The following table gives calculated band gap on the k-point mesh and net spin moment per atom for 18 crystals that contain chromium. The calculations used r2SCAN and were carried out in VASP. Before these calculations, all structures had been relaxed with PBE+U. Gaps under 0.1 eV are given as zero. Unlike the other columns, the mean atomic mass needs no calculation, since the formula alone determines it.

```
crystal      structure  gap on the k-point mesh (eV)  mean atomic mass (u)  net moment per atom (μB)
Ba4TaCrO8         Cmmm                          2.34                    65                      0.00
LiCrCoF6         P-31c                          1.98                    26                      0.33
Cr2TeO6       P4_2/mnm                          1.72                    36                      0.00
Sr2CrGaO5         Ima2                          1.50                    42                      0.00
KNaCrO3           C2/c                          1.39                    27                      0.33
NaCrSiO4         P2_13                          1.25                    24                      0.43
RbCrSiO4            Cc                          1.24                    33                      0.00
CrInF5            Cmcm                          1.12                    37                      0.00
Li3VCr3O8         C2/m                          0.56                    24                      0.13
Ca2CrCoO5           Cc                          0.49                    30                      0.00
Cs2Cr4O9        P4_2/m                          0.41                    41                      0.53
La3CrSnO8         Cmcm                          0.22                    55                      0.08
Ba2LaCr3O9          C2                          0.00                    48                      0.47
SrMn4Cr3O12       Im-3                          0.00                    33                      1.20
Na7Cr5O12         C2/m                          0.00                    26                      0.54
Cr3SnO7         P2_1/m                          0.00                    35                      0.67
Mn3CrGeO7         P6_3                          0.00                    33                      1.42
Mn3Cr4AgO12       Im-3                          0.00                    34                      1.10
```

Averaged over the 3 crystals that contain manganese, the net spin moment per atom is 1.24 μB, compared with 0.23 μB for the remaining crystals. The table shows an inverse tendency between band gap on the k-point mesh and net spin moment per atom. A larger band gap on the k-point mesh mostly comes with a smaller net spin moment per atom. LiCrCoF6 and CrInF5 go against this tendency. The band gap on the k-point mesh of LiCrCoF6 (1.98 eV) is larger than that of CrInF5 (1.12 eV), yet its net spin moment per atom (0.33 μB) is larger than the net spin moment per atom of CrInF5 (0.00 μB).